### Calculated bulk modulus, elastic constant C13, density and elastic constant C44 of crystals that contain zirconium

This table holds calculated values of the bulk modulus, elastic constant C13, density and elastic constant C44 for 12 crystals that contain zirconium. All calculations used SevenNet-l3i5 and were run in SevenNet.

```
crystal,bulk modulus (GPa),C13 (GPa),density (g/cm³),C44 (GPa)
Ca2ZrPbO6 (P4/mmm),133.2,70.40,5.3,49.70
Mg2ZrHfSi2 (P-3m1),80.1,58.92,5.7,45.18
SrZrI2 (P-3m1),42.4,27.40,6.0,29.29
ZrVN2 (P-3m1),304.2,244.00,6.5,88.81
La2ZrPbO6 (R-3),87.1,41.81,6.6,34.22
Zr4Ti4ZnAg3 (I4mm),105.8,99.01,6.8,35.96
ZrNbC (R3m),149.9,94.27,6.9,30.24
ZrFeP (P-62m),221.5,203.40,6.9,105.50
Zr3Cu3PdSi2 (P-62m),124.9,115.17,7.2,76.93
Zr5AgSn3 (P6_3/mcm),106.5,67.93,7.7,30.89
ZrMoN2 (R-3m),271.0,224.67,7.8,91.27
Zr4Ta3VC4N4 (P3m1),259.5,160.94,9.2,60.46
```

- In most cases, the crystal with the higher elastic constant C13 also has the higher bulk modulus.
- An example that does not fit is Zr4Ti4ZnAg3, whose elastic constant C13 (99.01 GPa) is higher than that of Ca2ZrPbO6 (70.40 GPa), although its bulk modulus (105.8 GPa) is lower than that of Ca2ZrPbO6 (133.2 GPa).
- If we take only the 3 crystals that contain nitrogen, the mean bulk modulus is 278.2 GPa, compared with 116.8 GPa for the remaining ones.